### Crystals of space group I4mm: calculated Young's modulus, mean nearest-neighbour distance, Debye temperature and elastic constant C12

The table below gives the Young's modulus, mean nearest-neighbour distance, Debye temperature and elastic constant C12 for 19 crystals of space group I4mm. All values were obtained from MACE-MPA-0 calculations carried out in MACE.

```
crystal     Young's modulus (GPa)  mean nearest-neighbour distance (Å)  elastic Debye temperature (K)  C12 (GPa)
Ca4BiAs                        58                                3.137                          257.8      14.84
Ca4SbAs                        63                                3.114                          298.6      14.08
TiAlAg                        140                                2.775                          386.5      69.85
La3PrCl4O4                     79                                2.633                          292.2      43.01
CoPdPt                        231                                2.631                          344.1     107.01
CoNiRu                        308                                2.532                          501.3     123.37
TiAlCo                        140                                2.519                          436.4     103.12
CoNiPd                        227                                2.519                          426.3      88.91
AlFeMo                        209                                2.499                          457.0     159.89
BaNi2AsP                       83                                2.489                          280.3      24.88
CoNiCu                        204                                2.475                          440.7      76.20
ScIrSi3                       107                                2.442                          323.7     101.19
Pt3IrSi4                      184                                2.424                          317.1     131.08
Zr2HfCN2                      409                                2.269                          611.0     168.97
Zr2NbCN2                      345                                2.230                          624.3     216.51
TaNbVC3                       477                                2.131                          678.4     254.13
ZrTi2N2O                      231                                2.117                          575.7     194.61
ZrNbPb2O6                      77                                2.106                          258.9      96.49
HfCrAlN3                      292                                2.042                          567.9     130.68
```

The elastic constant C12 and the mean nearest-neighbour distance are inversely correlated: where the elastic constant C12 is higher, the mean nearest-neighbour distance is usually smaller. Comparing AlFeMo and ZrNbPb2O6 shows a deviation from this behaviour, since AlFeMo combines a higher elastic constant C12 (159.89 GPa against 96.49 GPa) with a mean nearest-neighbour distance that is larger (2.499 Å against 2.106 Å). A further exception concerns CoPdPt and BaNi2AsP: CoPdPt has the higher elastic constant C12 (107.01 GPa against 24.88 GPa), yet its mean nearest-neighbour distance of 2.631 Å is larger than the 2.489 Å found for BaNi2AsP. With a mean nearest-neighbour distance of 3.137 Å, Ca4BiAs stands at the upper end of the range, while HfCrAlN3, at 2.042 Å, marks the lower end. These results do not indicate whether each crystal can be prepared, and some of the structures exist only on paper.